### Table of effective hole mass and band gap for crystals of space group I-4

I calculated the effective hole mass and band gap of 13 crystals of space group I-4 with PBE, using CP2K, and collect the results in the table below.

| crystal | hole mass (mₑ) | band gap (eV) |
|---|---|---|
| Sr2WMoO8 | 2.6 | 3.9 |
| VBO4 | 2.3 | 2.8 |
| VBi2SbO8 | 1.3 | 2.3 |
| HfSi4C5 | 1.3 | 1.9 |
| Hf5GeN8 | 1.6 | 1.8 |
| Si4GeC5 | 0.5 | 1.7 |
| La4ZnHgSe8 | 0.9 | 1.5 |
| Ti2VAlO8 | 2.1 | 1.5 |
| LiAlSn2P4 | 0.3 | 1.2 |
| Ti5SiN8 | 1.6 | 1.1 |
| ZnGa2Te4 | 0.2 | 1.0 |
| ZnGaInTe4 | 0.2 | 0.8 |
| Ag2GePbSe4 | 0.6 | 0.4 |

On the whole, the band gap rises with the effective hole mass: where the effective hole mass is larger, the band gap is mostly larger too. This does not hold for Ti5SiN8 and Si4GeC5. Although Ti5SiN8 has the larger effective hole mass (1.6 mₑ against 0.5 mₑ), its band gap (1.1 eV) is smaller than that of Si4GeC5 (1.7 eV).